Computed density, formation energy, mean nearest-neighbour distance and band gap of crystals that contain germanium

The following density, formation energy, mean nearest-neighbour distance and band gap values were obtained from SIESTA 5.4.2 calculations with vdW-DF. The set comprised 11 crystals that contain germanium.

```
crystal      structure  density (g/cm³)  formation energy (eV/atom)  mean nearest-neighbour distance (Å)  band gap (eV)
SiGe          wurtzite            3.597                      0.0680                               2.4670          0.431
Mg8Si3Ge         Pm-3m            2.176                     −0.2259                               2.7902          0.408
Co2Ni2Si3Ge         Pm            6.214                     −0.2769                               2.3311          0.000
Ge2N2O          Cmc2_1            4.332                     −0.4557                               1.8462          2.213
HgGe2Br6         P-3m1            4.797                     −1.0358                               2.8958          2.109
CdGe2Br6         P-3m1            4.293                     −1.1401                               2.8887          2.438
Li4GeS3O        Cmc2_1            2.239                     −1.3743                               2.1127          1.606
Ge2SnO6             C2            4.258                     −1.4437                               1.8320          2.081
Li4GeS2O2         Cmcm            2.395                     −1.5694                               2.0690          1.633
SiGeSnO6            P1            3.916                     −1.8244                               1.7458          2.462
SiGeO4              C2            2.959                     −2.2494                               1.7083          3.932
```

A higher formation energy mostly went together with a smaller band gap. Ge2N2O and Li4GeS3O went against this trend. Ge2N2O had the higher formation energy of the two (−0.4557 eV/atom against −1.3743 eV/atom), yet its band gap was larger: 2.213 eV against 1.606 eV. A mean band gap of 2.321 eV was found for the 6 crystals that contain oxygen, compared with 1.077 eV for the remainder. The band gap was largest for SiGeO4 (3.932 eV) and smallest for Co2Ni2Si3Ge (0.000 eV).

It was not determined here whether each crystal could actually be produced. Some existed only as calculated structures.